The table below lists the Young's modulus and lattice parameter a of 6 crystals with the cubic perovskite structure, all calculated with MACE-MPA-0 in MACE 0.3.16.

```
crystal,Young's modulus (GPa),a (Å)
KPbCl3,22,5.70
RbVF3,100,4.27
NaNbO3,239,4.01
YBO3,365,3.50
MgSnO3,209,4.02
NbPbO3,128,4.12
```

The ranking by Young's modulus is the exact reverse of the ranking by lattice parameter a here. YBO3 stands out with the highest Young's modulus in the table (365 GPa), and KPbCl3 has the lowest Young's modulus (22 GPa).